## Point defects in crystals that contain lead and their density of states near the Fermi level, change in volume per atom and distance to the site's neighbours

We report the density of states near the Fermi level, change in volume per atom and distance to the site's neighbours of 13 point defects in crystals that contain lead. The values were obtained from r2SCAN calculations in GPAW.

\begin{tabular}{lrrrrr}
\hline
crystal & crystal structure & defect & DOS within 0.4 eV of the Fermi level (states/eV per atom) & change in volume (\%) & mean distance to neighbours (Å) \\
\hline
CaSnPb2 & P4/mmm & 25\% Sr & 0.399 & 1.35 & 3.497 \\
YPb3 & Cu3Au type & 25\% Ca & 0.506 & 0.96 & 3.460 \\
Na2CdPb & F-43m & Bi-doped, cell of 32 atoms & 0.214 & 2.98 & 3.350 \\
GeSnPb2 & R3m & 25\% Sb & 0.223 & 3.54 & 2.979 \\
PdPb2 & I4/mcm & 25\% Pt & 0.448 & 0.15 & 2.975 \\
NbPbO3 & cubic perovskite & 25\% In & 0.281 & -0.41 & 2.905 \\
Mg2Pb & antifluorite & 25\% Al & 0.240 & -1.83 & 2.863 \\
TaPbSe2 & P-6m2 & 25\% W & 0.223 & -1.09 & 2.560 \\
Si5Ge6Pb & P3m1 & 20\% Ga & 0.145 & 1.21 & 2.472 \\
Si5Pb & P3m1 & Ga-doped, cell of 24 atoms & 0.088 & -2.72 & 2.393 \\
GePb3C2 & P3m1 & 25\% B & 0.216 & 0.28 & 2.355 \\
TiNbPb2O6 & Pmm2 & 16.7\% N & 0.000 & 7.17 & 2.294 \\
ZrTaPb2O6 & P4/mmm & 16.7\% N & 0.000 & -0.41 & 2.074 \\
\hline
\end{tabular}

- A higher density of states near the Fermi level generally goes with a larger distance to the site's neighbours, although not in every case.
- Mg2Pb with 25% Al and Bi-doped Na2CdPb run against this tendency. Mg2Pb with 25% Al has the higher density of states near the Fermi level of the two (0.240 states/eV per atom against 0.214 states/eV per atom), yet its distance to the site's neighbours is smaller (2.863 Å against 3.350 Å).
- Averaged over the 3 crystals that contain oxygen, the density of states near the Fermi level is 0.094 states/eV per atom, against 0.270 states/eV per atom for the rest.